The table below lists the ionisation energy, band gap and electron affinity of 8 films with (010) faces, all calculated with HSE06@PBE in GPAW 26.7.0. Each structure was first relaxed with r2SCAN, and these calculations started from the result.

| crystal | crystal structure | film | ionisation energy (eV) | band gap (eV) | electron affinity (eV) |
|---|---|---|---|---|---|
| LaTaO4(010) | P2/c | 17.0 Å | 7.89 | 5.9 | 1.97 |
| Ta2O5(010) | Cmmm | 19.5 Å | 6.82 | 2.8 | 3.99 |
| Au2O3(010) | Fdd2 | 6.4 Å | 7.36 | 1.0 | 6.33 |
| Zn5HgTe6(010) | Cm | 13.0 Å | 5.53 | 2.0 | 3.50 |
| Nb2O5(010) | Pmmn | 19.3 Å | 7.00 | 3.2 | 3.83 |
| ZrHfO4(010) | Pmmn | 5.4 Å | 5.90 | 4.3 | 1.56 |
| Cd4TeSeS2(010) | Cm | 4.3 Å | 6.46 | 3.1 | 3.40 |
| CaCl2(010) | Pnnm | 9.6 Å | 8.80 | 6.8 | 2.04 |

At one end of the range sits CaCl2(010), whose band gap is 6.8 eV, and at the other end sits Au2O3(010), with 1.0 eV. On the whole, crystals with a larger electron affinity tend to have a smaller band gap, although the trend is not without exceptions. A counterexample is CaCl2(010), whose electron affinity (2.04 eV) is larger than that of ZrHfO4(010) (1.56 eV) but whose band gap (6.8 eV) is larger than the value for ZrHfO4(010) (4.3 eV).